For 16 crystals of space group Pmm2 that contain phosphorus, the volume per atom and density of states near the Fermi level given here were obtained from PBE calculations carried out with Quantum ESPRESSO. Unlike the other columns, the mean atomic mass is derived from the formula rather than calculated.

```
crystal	volume per atom (Å³)	DOS within 0.2 eV of the Fermi level (states/eV per atom)	mean atomic mass (u)
Ga3InSbP3	24.22	0.019	67.3
Hg4PTe2Br	34.96	0.022	146.1
GaInBiP	29.67	0.148	106.1
Be3BiP	16.46	0.165	53.4
Ta3VP4	15.36	0.192	89.7
InSbAsP	24.68	0.194	85.6
Al3SbAsP3	23.91	0.223	46.3
MgCuPCl	22.73	0.259	38.6
MgCuPBr	24.19	0.295	49.7
AlBSbP	19.30	0.298	47.6
RePC	12.80	0.326	76.4
VRe3P4	13.97	0.407	91.7
RuPC	11.78	0.453	48.0
MnPC	10.71	0.495	32.6
MoPC	12.57	0.496	46.3
VMo3P4	14.26	0.554	57.8
```

The density of states near the Fermi level and the volume per atom tend to move in opposite directions: where the density of states near the Fermi level is higher, the volume per atom is mostly smaller. This is not without exceptions. MgCuPBr, whose density of states near the Fermi level of 0.295 states/eV per atom is higher than that of Be3BiP (0.165 states/eV per atom), has a volume per atom of 24.19 Å³, which is larger than the 16.46 Å³ of Be3BiP. MgCuPCl and Ta3VP4 likewise depart from the tendency, since MgCuPCl has the higher density of states near the Fermi level (0.259 states/eV per atom versus 0.192 states/eV per atom) while its volume per atom of 22.73 Å³ is larger than the 15.36 Å³ found for Ta3VP4. Among the 4 crystals that contain carbon, the density of states near the Fermi level averages 0.443 states/eV per atom, whereas the others give a mean of 0.231 states/eV per atom.